The table below lists the electron affinity and ionisation energy of 11 films that contain antimony, all calculated with vdW-DF-cx in SIESTA. The calculations were done on structures relaxed beforehand with a separate method, PBE.

| crystal | crystal structure | film | electron affinity (eV) | ionisation energy (eV) |
|---|---|---|---|---|
| AlGa2SbAs2(100) | I-4m2 | 6.3 Å | 4.65 | 4.74 |
| Al4InSb5(100) | Imm2 | 6.7 Å | 4.61 | 4.81 |
| In3SbAsP(100) | Imm2 | 6.6 Å | 4.36 | 4.61 |
| Ga2SbAs(010) | Pmc2_1 | 21.9 Å | 4.31 | 4.39 |
| GaIn3Sb4(010) | Cm | 6.9 Å | 4.26 | 4.56 |
| GaInSb2(11-20) | P3m1 | 6.8 Å | 4.24 | 4.83 |
| CaZn2Sb2(10-11) | – | 14 Å, Zn at the surface | 3.46 | 3.91 |
| Ca2Zn3CdSb4(10-11) | – | 14 Å, Cd at the surface | 3.38 | 3.90 |
| Ca2Zn3SnSb4(10-11) | – | 14 Å, Sn at the surface | 3.13 | 3.61 |
| Ca2MgZn3Sb4(10-11) | – | 14 Å, Mg at the surface | 2.76 | 3.32 |
| KMgSb(100) | P4/nmm | 14.5 Å | 2.25 | 3.35 |

The electron affinity is largest for AlGa2SbAs2(100), at 4.65 eV, and smallest for KMgSb(100), at 2.25 eV. The ionisation energy and the electron affinity tend to rise together: where the ionisation energy is higher, the electron affinity is usually larger too. One exception is GaInSb2(11-20) compared with In3SbAsP(100). Its ionisation energy of 4.83 eV exceeds the 4.61 eV of In3SbAsP(100), while its electron affinity of 4.24 eV is smaller than the 4.36 eV of In3SbAsP(100). For the 4 crystals that contain indium, the electron affinity averages 4.37 eV, whereas the remaining crystals have a mean of 3.42 eV.